**Point defects in crystals that contain germanium: defect formation energy, maximum shift of a host atom and outward shift of the neighbours**

This table holds calculated values of defect formation energy, maximum shift of a host atom and outward shift of the neighbours for 14 point defects in crystals that contain germanium. The calculations used PET-OMat-S and were run in UPET.

| crystal | crystal structure | defect | defect formation energy (eV) | max. shift of a host atom (Å) | mean outward shift of neighbours (Å) |
|---|---|---|---|---|---|
| Si3Ge3N8 | Cc | N-on-Si antisite (site 1 of 3), cell of 28 atoms | 8.985 | 0.70 | -0.13 |
| Si2GeN4 | Pm | N vacancy (site 5 of 8), cell of 27 atoms | 4.869 | 0.06 | 0.00 |
| Ta3Si5Ge | C2 | Si-on-Ta antisite (10-fold site), cell of 27 atoms | 4.094 | 0.25 | 0.01 |
| Si3GeO8 | Cmmm | Ge-on-Si antisite (site 1 of 2), cell of 24 atoms | 3.208 | 0.08 | 0.07 |
| Si5Ge2 | Cm | Si vacancy (site 8 of 10), cell of 27 atoms | 3.194 | 0.57 | -0.30 |
| Si6GeSn | P-42m | Ge vacancy, cell of 31 atoms | 2.585 | 0.54 | -0.33 |
| BeCdGe2As4 | I-4 | As-on-Cd antisite, cell of 32 atoms | 1.438 | 0.07 | 0.01 |
| Ni8Ge | I4/mmm | Ni vacancy (next to 1 Ge and 11 Ni), cell of 26 atoms | 1.368 | 0.07 | -0.03 |
| Co2SiGe | P2_1 | Ge vacancy (next to 7 Co, 3 Ge and 3 Si), cell of 31 atoms | 1.241 | 0.17 | -0.04 |
| Si2GeC | Pmm2 | Ge vacancy (site 3 of 3), cell of 31 atoms | 1.230 | 0.45 | -0.36 |
| HfTiSi3Ge | Cm | Ge vacancy (next to 4 Hf, 2 Si and 2 Ti), cell of 23 atoms | 0.905 | 0.39 | -0.10 |
| Si4Ge2SnC3 | R3m | Sn-on-Si antisite (site 3 of 4), cell of 30 atoms | 0.090 | 0.23 | 0.23 |
| ZnCu6Ge | P-6m2 | Zn-on-Cu antisite (site 2 of 2), cell of 24 atoms | -0.010 | 0.09 | 0.02 |
| Si5Ge3Sn4 | Cm | Ge-on-Si antisite (site 2 of 5), cell of 36 atoms | -0.177 | 0.05 | 0.04 |

The maximum shift of a host atom spans from 0.05 Å for the Ge-on-Si antisite in Si5Ge3Sn4 to 0.70 Å for the N-on-Si antisite in Si3Ge3N8. The table shows a tendency for the outward shift of the neighbours to drop as the maximum shift of a host atom rises. An exception appears between the Sn-on-Si antisite in Si4Ge2SnC3 (maximum shift of a host atom 0.23 Å, outward shift of the neighbours 0.23 Å) and the N vacancy in Si2GeN4 (maximum shift of a host atom 0.06 Å, outward shift of the neighbours 0.00 Å). The maximum shift of a host atom is larger for the Sn-on-Si antisite in Si4Ge2SnC3, but its outward shift of the neighbours is larger. Crystals that contain silicon (11 in the table) reach a mean maximum shift of a host atom of 0.32 Å, compared with 0.08 Å for the rest.

Each defect is neutral, and its energy assumes atoms are exchanged with the pure elements.